# Outward shift of the neighbours and maximum shift of a host atom for a set of point defects in crystals that contain carbon

In this exercise we examine 13 point defects in crystals that contain carbon. The table reports their outward shift of the neighbours and maximum shift of a host atom, each calculated with PET-OMAD-S as implemented in UPET.

\begin{tabular}{lrrrr}
\hline
crystal & crystal structure & defect & mean outward shift of neighbours (Å) & max. shift of a host atom (Å) \\
\hline
Si3Ge7C4 & R3m & Ge vacancy (site 3 of 7), cell of 41 atoms & 0.42 & 0.508 \\
Ge3C & R3m & Ge-on-C antisite, cell of 28 atoms & 0.31 & 0.356 \\
Si2GeC & Pm & Ge vacancy (site 2 of 2), cell of 31 atoms & 0.30 & 0.545 \\
SiC & wurtzite & Si-on-C antisite, cell of 36 atoms & 0.26 & 0.267 \\
NbSiC2 & R3m & Nb-on-Si antisite, cell of 28 atoms & 0.15 & 0.162 \\
Sr2Lu2P2C & P-6m2 & C vacancy, −0.75\% biaxial strain in the (0001) plane, cell of 27 atoms & 0.09 & 0.106 \\
Ti2CN & C2/m & Ti vacancy (next to 3 C and 3 N), cell of 31 atoms & 0.06 & 0.086 \\
Hf2CN & P4/mmm & N-on-C antisite, cell of 32 atoms & 0.02 & 0.026 \\
TaNbC2 & Pmma & Nb-on-Ta antisite, cell of 32 atoms & 0.01 & 0.007 \\
TaWCN & Pmm2 & N vacancy, cell of 31 atoms & 0.00 & 0.028 \\
Ti3TlC & Pm-3m & Tl vacancy, cell of 34 atoms & -0.04 & 0.038 \\
ZrTaC2 & R-3m & Ta-on-Zr antisite, cell of 28 atoms & -0.05 & 0.048 \\
TaNbCN & P3m1 & N vacancy (next to 6 Nb), cell of 31 atoms & -0.05 & 0.106 \\
\hline
\end{tabular}

The maximum shift of a host atom is largest for the Ge vacancy in Si2GeC, which reaches 0.545 Å, and smallest for the Nb-on-Ta antisite in TaNbC2, which has 0.007 Å. In most cases, the crystals whose outward shift of the neighbours is larger are also those whose maximum shift of a host atom is larger. One exception is the N-on-C antisite in Hf2CN. Its outward shift of the neighbours of 0.02 Å exceeds the -0.05 Å of the N vacancy in TaNbCN, while its maximum shift of a host atom, at 0.026 Å, is smaller than that of the N vacancy in TaNbCN, at 0.106 Å. If we separate the 3 crystals that contain germanium from the rest, we find a mean maximum shift of a host atom of 0.470 Å for them and of 0.087 Å for the others.